This table covers 13 crystals that contain tungsten. Their minimum direct gaps were obtained from calculations with GLLB-SC in GPAW. The crystal structures were relaxed beforehand with rev-vdW-DF2. The mean atomic mass is not a calculated result but follows directly from the chemical formula.

<table>
<tr><th>crystal</th><th>minimum direct gap (eV)</th><th>mean atomic mass (u)</th></tr>
<tr><td>WMoS4 (P-3m1)</td><td>1.817</td><td>68.01</td></tr>
<tr><td>WO2 (P6_3/mmc)</td><td>1.977</td><td>71.95</td></tr>
<tr><td>WS2 (P6_3/mmc)</td><td>2.193</td><td>82.65</td></tr>
<tr><td>WMo3Te5S3 (Pm)</td><td>1.257</td><td>100.49</td></tr>
<tr><td>WTeS (P6_3mc)</td><td>1.776</td><td>114.50</td></tr>
<tr><td>WMoTe2Se2 (P3m1)</td><td>1.346</td><td>115.49</td></tr>
<tr><td>WMoTe2Se2 (Cm)</td><td>1.365</td><td>115.49</td></tr>
<tr><td>WMoTe3Se (P3m1)</td><td>0.912</td><td>123.59</td></tr>
<tr><td>WTeSe (P-3m1)</td><td>1.575</td><td>130.14</td></tr>
<tr><td>WTeSe (Pnnm)</td><td>1.308</td><td>130.14</td></tr>
<tr><td>WMoTe4 (Pmmn)</td><td>1.217</td><td>131.70</td></tr>
<tr><td>W4Te7S (Pm)</td><td>1.027</td><td>138.38</td></tr>
<tr><td>W3MoTe8 (P-6m2)</td><td>1.181</td><td>139.02</td></tr>
</table>

Of all entries, the largest minimum direct gap belongs to WS2 (2.193 eV) and the smallest minimum direct gap to WMoTe3Se (0.912 eV). A higher mean atomic mass tends to go with a smaller minimum direct gap, although not in every case. Take WTeSe (P-3m1) and WMo3Te5S3. The mean atomic mass of WTeSe (P-3m1) is higher, 130.14 u against 100.49 u, but its minimum direct gap, 1.575 eV, is larger than that of WMo3Te5S3, 1.257 eV. Likewise, WMoTe4 and WMoTe3Se do not follow the pattern. With 131.70 u, WMoTe4 has the higher mean atomic mass of the two, compared with 123.59 u for WMoTe3Se, yet the minimum direct gap of WMoTe4 (1.217 eV) is larger than that of WMoTe3Se (0.912 eV). A mean minimum direct gap of 1.296 eV applies to the 10 crystals that contain tellurium, while the rest average 1.996 eV.